### Films with (010) faces: calculated ionisation energy, electron affinity and band gap

The ionisation energy, electron affinity and band gap of 8 films with (010) faces were calculated with LDA in SIESTA, and the results are collected in the following table. We start from structures that had already been relaxed with HSE06.

| crystal | crystal structure | film | ionisation energy (eV) | electron affinity (eV) | band gap (eV) |
|---|---|---|---|---|---|
| Ga2O3(010) | Pbcn | 5.0 Å | 6.8 | 5.5 | 1.254 |
| Li3AlGa2O6(010) | Cm | 9.2 Å | 6.3 | 4.4 | 1.877 |
| Mg2CdSe3(010) | Cc | 19.0 Å | 6.3 | 4.3 | 2.003 |
| Al2BAs3(010) | Imm2 | 17.1 Å | 4.8 | 4.2 | 0.580 |
| SnPb4TeSe4(010) | R3m | 6.5 Å | 4.8 | 4.1 | 0.619 |
| SrN6(010) | Fddd | 8.6 Å | 5.8 | 2.4 | 3.426 |
| CaAl2O4(010) | P2_1/m | 7.5 Å | 5.7 | 1.5 | 4.265 |
| SrCa4O5(010) | C2/m | 6.8 Å | 3.4 | 0.8 | 2.534 |

The ionisation energy and the electron affinity tend to rise together: where the ionisation energy is higher, the electron affinity is usually larger too. SrN6(010) and Al2BAs3(010) go against this tendency. SrN6(010) has the higher ionisation energy (5.8 eV against 4.8 eV), yet its electron affinity is smaller: 2.4 eV against 4.2 eV. The ionisation energy ranges from 3.4 eV for SrCa4O5(010) up to 6.8 eV for Ga2O3(010).